### Computed density of states near the Fermi level, surface energy and work function for films that contain silicon

We calculate the density of states near the Fermi level, surface energy and work function of 8 films that contain silicon with PBE, using GPAW, and collect the values in the table below.

| crystal | crystal structure | film | DOS within 0.2 eV of the Fermi level (states/eV per atom) | surface energy (J/m²) | work function (eV) |
|---|---|---|---|---|---|
| W2MoSi6(001) | Immm | 9.7 Å | 0.5 | 2.68 | 4.892 |
| IrSi(100) | Pnma | 16.7 Å | 0.5 | 2.50 | 4.942 |
| Ti2CoNiSi2(100) | Pmn2_1 | 5.5 Å | 1.0 | 2.49 | 4.473 |
| WSiC2(11-20) | P3m1 | 7.8 Å | 0.4 | 1.98 | 4.554 |
| Ni2Ru2SiGe(11-20) | P3m1 | 8.2 Å | 0.9 | 1.54 | 4.777 |
| NiSiGe(110) | half-Heusler | 9.9 Å | 0.4 | 0.92 | 4.695 |
| SiGe2Pb(11-20) | R3m | 12.7 Å | 0.3 | 0.56 | 4.510 |
| SiPb(10-10) | wurtzite | 15.3 Å | 0.1 | 0.51 | 4.401 |

The table shows a tendency for the work function to increase along with the surface energy. Counter to this tendency, the work function of Ti2CoNiSi2(100) (4.473 eV) is smaller than that of NiSiGe(110) (4.695 eV), even though the surface energy of Ti2CoNiSi2(100) is higher (2.49 J/m² vs 0.92 J/m²). Of all entries, IrSi(100) reaches the largest work function (4.942 eV), while SiPb(10-10) shows the smallest (4.401 eV).